Using the unnamed code with PBEsol, elastic constant C33, c-axis phonon-limited resistivity at 300 K and Young's modulus were calculated for 10 crystals of space group P-3m1 that contain nitrogen. The table gives the results.

| crystal | C33 (GPa) | c-axis phonon-limited resistivity at 300 K (μΩ cm) | Young's modulus (GPa) |
|---|---|---|---|
| Zr2HfCN2 | 445.69 | 15.85 | 427.48 |
| Hf2TiCN2 | 487.61 | 21.15 | 454.79 |
| Hf2TiC2N | 513.47 | 16.71 | 477.93 |
| HfTi2CN2 | 488.88 | 22.11 | 454.60 |
| HfTi2N3 | 490.39 | 17.22 | 459.29 |
| TaMo3N4 | 793.79 | 50.03 | 574.65 |
| HfNb2CN2 | 474.36 | 42.14 | 438.81 |
| Zr4Al2CN | 234.78 | 49.74 | 233.80 |
| Hf3C2N | 503.89 | 13.56 | 478.50 |
| Zr2HfN3 | 442.18 | 12.79 | 411.35 |

At 50.03 μΩ cm, the c-axis phonon-limited resistivity at 300 K of TaMo3N4 is the highest in the set, while Zr2HfN3 sits at the bottom with 12.79 μΩ cm. Here the elastic constant C33 gives no useful hint about the c-axis phonon-limited resistivity at 300 K.